Crystals of space group P-6m2 that contain iodine: lattice parameter a and formation energy from calculations

The table below lists 7 crystals of space group P-6m2 that contain iodine with their lattice parameter a and formation energy. All of these values come from LDA calculations run in SIESTA 5.4.2.

| crystal | a (Å) | formation energy (eV/atom) |
|---|---|---|
| Sn2SbI | 4.263 | −0.32 |
| NbBi2SbI2 | 3.614 | −0.05 |
| NbSbP2I2 | 3.577 | −0.05 |
| TaAsI | 3.512 | −0.31 |
| WMoBi2I2 | 3.382 | 0.38 |
| WAsI | 3.356 | 0.24 |
| WMoAs2I2 | 3.350 | 0.15 |

The formation energy and the lattice parameter a mostly pull in opposite directions here. Where the formation energy is higher, the lattice parameter a is usually smaller. Not every pair fits. For WMoBi2I2 the formation energy is 0.38 eV/atom and for WMoAs2I2 it is 0.15 eV/atom, so WMoBi2I2 is ahead there. Its lattice parameter a, however, is larger: 3.382 Å for WMoBi2I2, 3.350 Å for WMoAs2I2.

Group the crystals into those that contain tungsten, 3 of them, and the others. The mean formation energy is 0.26 eV/atom for the first group and −0.18 eV/atom for the second. The formation energy spans from −0.32 eV/atom for Sn2SbI up to 0.38 eV/atom for WMoBi2I2.